Crystals of space group Amm2 and their calculated net spin moment per atom and volume per atom

We calculated the net spin moment per atom and volume per atom of 11 crystals of space group Amm2 with PBEsol as implemented in VASP, and the table that follows reports the values obtained. No calculation was needed for the mean atomic mass, which is obtained directly from the chemical formula.

| crystal | net moment per atom (μB) | volume per atom (Å³) | mean atomic mass (u) |
|---|---|---|---|
| Al3Fe2Ni3 | 0.520 | 11.48 | 46.09 |
| Sr2ZrRuO6 | 0.074 | 13.06 | 46.35 |
| Co4Si3Ge | 0.204 | 11.27 | 49.08 |
| KHf2FeO6 | 0.500 | 13.56 | 54.79 |
| Mn2Fe2Ni11Pd | 1.204 | 11.03 | 60.85 |
| TiAl3CoW | 0.063 | 14.13 | 61.93 |
| Co3Pd2RuSi3 | 0.234 | 12.09 | 63.88 |
| Co5Ru | 1.120 | 10.82 | 65.96 |
| Ce4Se3O4 | 0.184 | 18.33 | 78.31 |
| TaMnFe | 0.020 | 12.47 | 97.24 |
| Fe3Ni2Re3 | 0.435 | 11.98 | 105.44 |

The calculated volume per atom reaches its largest value for Ce4Se3O4, namely 18.33 Å³, and its smallest for Co5Ru, namely 10.82 Å³. On the whole, the volume per atom is smaller where the net spin moment per atom is larger, even if not every pair of crystals follows this pattern. One pair that departs from this trend is KHf2FeO6 and Co4Si3Ge. Although the net spin moment per atom of KHf2FeO6 is larger (0.500 μB compared with 0.204 μB), its volume per atom of 13.56 Å³ is larger than the 11.27 Å³ found for Co4Si3Ge. In the results for Ce4Se3O4 and TaMnFe, the expected ordering is broken once more, as the volume per atom of Ce4Se3O4, 18.33 Å³, is larger than the 12.47 Å³ of TaMnFe, even though Ce4Se3O4 has the larger net spin moment per atom, with 0.184 μB compared with 0.020 μB. The mean volume per atom amounts to 14.98 Å³ among the 3 crystals that contain oxygen and to 11.91 Å³ among the remaining ones.